Calculated density and band gap of crystals of space group Cmmm

Each of the 8 crystals of space group Cmmm below was calculated with PBE in Quantum ESPRESSO 7.5, and the table gives the resulting density and band gap.

| crystal | density (g/cm³) | band gap (eV) |
|---|---|---|
| TiSiO4 | 4.14 | 1.106 |
| Sr3PbF8 | 5.05 | 5.213 |
| Y3NbO7 | 5.21 | 2.727 |
| Ba3ZrTi2O9 | 5.98 | 2.036 |
| V8N5 | 6.07 | 0.000 |
| ScGaIn2N4 | 6.95 | 0.516 |
| ZrHfCo4Si4 | 7.63 | 0.000 |
| IrRuO4 | 9.17 | 0.000 |

The density and the band gap tend to run against each other. A higher density usually comes with a smaller band gap. This does not hold for Y3NbO7 against TiSiO4. With 5.21 g/cm³ its density is higher than the 4.14 g/cm³ of TiSiO4, but its band gap is larger: 2.727 eV compared with 1.106 eV.

PBE usually gives band gaps that are smaller than those measured. Volumes from PBE tend to be a little larger than measured ones, which makes the densities a little too low.